Formation energy, lattice parameter a and band gap on the k-point mesh computed for crystals of space group Fd-3m that contain oxygen

For 9 crystals of space group Fd-3m that contain oxygen, formation energy, lattice parameter a and band gap on the k-point mesh were calculated with PBE+U using VASP. The results are given below. Gaps under 0.1 eV are given as zero.

| crystal | formation energy (eV/atom) | a (Å) | gap on the k-point mesh (eV) |
|---|---|---|---|
| Mn2Hg2OF6 | -2.21 | 10.86 | 0.00 |
| Mn2Au2OF6 | -1.88 | 10.72 | 0.00 |
| Gd2Sn2O7 | -2.98 | 10.59 | 2.63 |
| V2Bi2O7 | -2.10 | 10.35 | 0.44 |
| Mn2Zn2OF6 | -2.44 | 10.32 | 1.29 |
| Dy2V2O7 | -3.25 | 10.11 | 1.10 |
| Ho2V2O7 | -3.25 | 10.08 | 1.12 |
| Er2V2O7 | -3.26 | 10.06 | 1.14 |
| VInO2 | -1.57 | 9.52 | 0.00 |

In general, where the band gap on the k-point mesh is larger, the formation energy is lower. Mn2Zn2OF6 and Dy2V2O7 deviate from this tendency. Mn2Zn2OF6 has the larger band gap on the k-point mesh of the two (1.29 eV against 1.10 eV), yet its formation energy is higher than that of Dy2V2O7 (-2.44 eV/atom against -3.25 eV/atom).